Below are ionisation energy and minimum direct gap of 8 single layers that contain fluorine. All values come from PBE calculations run in VASP.

```
crystal    ionisation energy (eV)  minimum direct gap (eV)
CuAuO4F2                    7.010                     1.10
SnPbF8                     10.340                     2.54
CdF2                        8.830                     3.83
ZnCdF4                      8.826                     3.88
TiSnF8                     10.708                     3.90
BaSn2PbF8                   6.017                     4.39
ZrSnF6                      6.964                     4.92
H3OF                        8.833                     7.06
```

This table shows no consistent relation between the ionisation energy and the minimum direct gap. The ionisation energy spans 6.017 eV (BaSn2PbF8) to 10.708 eV (TiSnF8). CuAuO4F2 and ZrSnF6 have nearly the same ionisation energy (7.010 eV and 6.964 eV), but their minimum direct gap differs clearly: 1.10 eV against 4.92 eV.